A survey of crystals of space group P3m1 that contain selenium by calculated band gaps

Calculations with r2SCAN in GPAW supply the band gaps of the 15 crystals of space group P3m1 that contain selenium gathered in the following table. Before these calculations, the structures were relaxed with another method, PBE. Only the mean atomic mass was not calculated, since it follows directly from the formula.

| crystal | mean atomic mass (u) | band gap (eV) |
|---|---|---|
| Mg6TeSe4S | 51.78 | 2.130 |
| Mg3TeSeS | 51.92 | 2.018 |
| Zn6TeSe4S | 72.32 | 0.831 |
| Cd2SeS | 83.96 | 1.113 |
| LaAgSeO | 85.44 | 0.270 |
| ZnHgSeS | 94.25 | 0.627 |
| Cd6TeSe4S | 95.83 | 0.357 |
| MgCd2Te2Se | 97.22 | 0.934 |
| Cd2SnTeSe2 | 104.85 | 0.000 |
| AuSn2SbSe5 | 105.67 | 0.000 |
| ZnHgSe2 | 105.98 | 0.227 |
| GaAuSe2 | 106.16 | 0.000 |
| InAuSe2 | 117.43 | 0.000 |
| CdHgTeSe | 129.89 | 0.000 |
| Hg6TeSe4S | 139.92 | 0.000 |

Where the band gap is larger, the mean atomic mass is usually lower. Against this tendency, MgCd2Te2Se has a larger band gap than LaAgSeO (0.934 eV against 0.270 eV) but a higher mean atomic mass (97.22 u against 85.44 u). ZnHgSe2 and Cd2SnTeSe2 likewise run against the tendency, since ZnHgSe2 combines a larger band gap (0.227 eV versus 0.000 eV for Cd2SnTeSe2) with a mean atomic mass of 105.98 u, which is higher than the 104.85 u found for Cd2SnTeSe2. The 3 crystals that contain magnesium have a mean band gap of 1.694 eV, the others one of 0.285 eV. Down the series Zn6TeSe4S 0.831 eV, Cd6TeSe4S 0.357 eV, Hg6TeSe4S 0.000 eV, the band gap falls at each step.